A table of maximum atomic spin moments for crystals that contain oxygen

Below you will find 14 crystals that contain oxygen, together with their maximum atomic spin moments. These numbers were calculated using VASP and HSE03. These calculations start from crystal structures that had been relaxed with another method, namely PBEsol. The mean atomic mass is included for comparison. It follows from the formula rather than from the calculations.

\begin{tabular}{lrrr}
\hline
crystal & structure & max. spin moment of an atom (μB) & mean atomic mass (u) \\
\hline
KTiSeO & Pmm2 & 0.87 & 45 \\
RuBiO3 & cubic perovskite & 0.89 & 72 \\
HfTiV2O8 & Pm & 0.97 & 38 \\
VO2 & P4\_2/mnm & 1.03 & 28 \\
TiVO4 & Pmc2\_1 & 1.04 & 27 \\
V3WO8 & P2/m & 1.38 & 39 \\
HfRuPb2O6 & I4/m & 1.47 & 79 \\
NiP2O6 & P-31m & 1.77 & 24 \\
TaNbV2O8 & Pmm2 & 1.78 & 42 \\
Cr3SnO8 & C2/m & 2.22 & 34 \\
SrMnO3 & cubic perovskite & 2.76 & 38 \\
MgCr4CoO8 & F-43m & 2.90 & 30 \\
GdScO3 & P3m1 & 6.84 & 50 \\
Gd2SeO2 & P-3m1 & 6.85 & 85 \\
\hline
\end{tabular}

The largest maximum atomic spin moment in this table is that of Gd2SeO2, 6.85 μB, while the smallest is that of KTiSeO, 0.87 μB. In this table, the mean atomic mass and the maximum atomic spin moment show no clear relation to each other. The 3 crystals that contain titanium have a mean maximum atomic spin moment of 0.96 μB, while the rest have a mean of 2.72 μB.